We calculated the surface energy and mean nearest-neighbour distance of 17 films with (001) faces with PET-OMat-S, using UPET. The values are collected below.

\begin{tabular}{lrrrr}
\hline
crystal & crystal structure & film & surface energy (J/m²) & mean nearest-neighbour distance (Å) \\
\hline
Al5Ag(001) & P2/m & 6.9 Å & 0.74 & 2.852 \\
In(001) & I-43d & 5.6 Å & 0.36 & 3.090 \\
CrGeTe2(001) & Pnnm & 6.1 Å & 0.43 & 2.821 \\
ZrN(001) & rock salt & 11.5 Å & 1.21 & 2.257 \\
Fe(001) & bcc & 14.2 Å & 2.67 & 2.454 \\
Fe3Co2(001) & I4/mmm & 7.0 Å & 2.69 & 2.424 \\
Na4SnS4(001) & P-42\_1c & 13.9 Å & 0.34 & 2.597 \\
ThB12(001) & Fm-3m & 7.6 Å & 3.05 & 1.770 \\
GeTe(001) & P4/nmm & 8.8 Å & 0.12 & 2.803 \\
MoSi2(001) & I4/mmm & 15.6 Å & 2.12 & 2.570 \\
NiB(001) & Cmcm & 4.5 Å & 2.41 & 1.937 \\
YP(001) & rock salt & 16.8 Å & 0.72 & 2.803 \\
TiSi(001) & Pnma & 4.9 Å & 2.27 & 2.467 \\
InN(001) & rock salt & 18.6 Å & 0.66 & 2.337 \\
In2Ni3Sb2(001) & C2/m & 15.4 Å & 0.88 & 2.587 \\
ScSe(001) & rock salt & 8.1 Å & 0.26 & 2.653 \\
Y(001) & fcc & 14.9 Å & 0.77 & 3.518 \\
\hline
\end{tabular}

Of all entries, Y(001) reaches the largest mean nearest-neighbour distance with 3.518 Å, while ThB12(001) stays at 1.770 Å, the smallest value listed. There is a general tendency for the mean nearest-neighbour distance to be smaller in crystals where the surface energy is higher. Y(001) goes against this tendency. Its surface energy is higher than that of Na4SnS4(001) (0.77 J/m² against 0.34 J/m²), yet its mean nearest-neighbour distance is larger (3.518 Å against 2.597 Å). A further case is Al5Ag(001) against ScSe(001): surface energy of 0.74 J/m² for Al5Ag(001) and 0.26 J/m² for ScSe(001), so Al5Ag(001) has the higher surface energy, whereas the mean nearest-neighbour distance of Al5Ag(001) is larger (2.852 Å against 2.653 Å).